Minimum direct gap, effective hole mass, effective electron mass and minimum optical phonon frequency for crystals that contain gallium

Listed here are 13 crystals that contain gallium with their minimum direct gap, effective hole mass, effective electron mass and minimum optical phonon frequency. All values were calculated with LDA in CP2K 2026.2.

```
crystal,structure,minimum direct gap (eV),hole mass (mₑ),electron mass (mₑ),min. optical phonon at Γ (cm⁻¹)
GaInSe2,P-6m2,0.40,0.14,0.07,13
GaS,P6_3/mmc,1.57,0.36,0.60,21
GaIn2Se3,C2/m,1.01,0.23,0.17,35
GaInSeS2,Cmc2_1,1.41,0.70,0.14,36
Al2GaInSb4,Cm,0.47,0.11,0.05,39
GaAlSb2,Pmn2_1,0.48,0.14,0.14,41
GaInAsP,P-4m2,0.32,0.07,0.03,48
Ga3AlAs4,P-43m,0.78,0.11,0.05,69
AlGa2As3,I-4m2,0.87,0.13,0.06,73
AlGa2As3,Imm2,0.93,0.13,0.06,76
Ga2CuPS2,I-4m2,0.37,0.23,0.10,78
ScGaN2,P3m1,2.38,2.21,0.22,147
YGaN2,P-4m2,1.85,1.33,0.23,162
```

The minimum optical phonon frequency ranges from 13 cm⁻¹ for GaInSe2 to 162 cm⁻¹ for YGaN2. Sorting the entries by minimum direct gap gives no recognizable pattern in the minimum optical phonon frequency. Taking only the 5 crystals that contain indium, the mean minimum optical phonon frequency comes to 34 cm⁻¹. The remaining crystals give 83 cm⁻¹.